Density and volume per atom across a set of crystals of space group R3m

The table lists 9 crystals of space group R3m together with their density and volume per atom, as calculated with LDA in CP2K. Unlike the other columns, the mean atomic mass comes straight from the formula rather than from the calculations.

```
crystal      density (g/cm³)  mean atomic mass (u)  volume per atom (Å³)
ScAlN2                   3.5                    25                12.021
Cd2SeS                   5.4                    84                25.929
InGaZnO4                 6.5                    45                11.482
In2SbP                   5.4                    96                29.177
B2PN                     3.2                    17                 8.523
CdTe2C                   6.8                    95                23.320
SiPbSb2                  6.0                   120                33.389
Y2MgP2Br2                3.7                    61                27.173
Al2Ga3SbAs4              4.9                    68                23.366
```

On the whole, the mean atomic mass follows the density upward, although some crystals may not fit the trend. Compare InGaZnO4 with Cd2SeS. The density is higher for InGaZnO4 (6.5 g/cm³ against 5.4 g/cm³), but the mean atomic mass of InGaZnO4 is lower (45 u against 84 u). Although the atoms of Cd2SeS are heavier than those of InGaZnO4, Cd2SeS is less dense. Each atom in Cd2SeS occupies 25.929 Å³, compared with 11.482 Å³ in InGaZnO4, and that larger volume accounts for the difference. Splitting the table, we find a mean density of 4.1 g/cm³ for the 3 crystals that contain phosphorus and 5.5 g/cm³ for the others. Of the crystals in the table, CdTe2C has the highest density, at 6.8 g/cm³, and B2PN the lowest, at 3.2 g/cm³.